This table holds 7 crystals of space group R3m. The volume per atom, density and band gap shown for each were calculated with LDA in VASP 6.6.1.

| crystal | volume per atom (Å³) | density (g/cm³) | band gap (eV) |
|---|---|---|---|
| Si3Ge | 20.446 | 3.19 | 0.398 |
| TiSiC2 | 11.386 | 3.64 | 1.214 |
| Ga4InP5 | 20.642 | 4.41 | 1.095 |
| Ga2In2As3P | 24.117 | 5.38 | 0.000 |
| MnZnTe2 | 27.753 | 5.62 | 0.000 |
| Bi2Te3 | 33.276 | 7.99 | 0.172 |
| Ta2Nb2SiC3 | 12.310 | 10.32 | 0.000 |

In most cases, the crystals whose band gap is larger are those whose density is lower. There are exceptions, such as Bi2Te3 and Ga2In2As3P: Bi2Te3 has the larger band gap (0.172 eV against 0.000 eV), yet its density is higher (7.99 g/cm³ against 5.38 g/cm³). The highest density in the table belongs to Ta2Nb2SiC3 (10.32 g/cm³), the lowest to Si3Ge (3.19 g/cm³).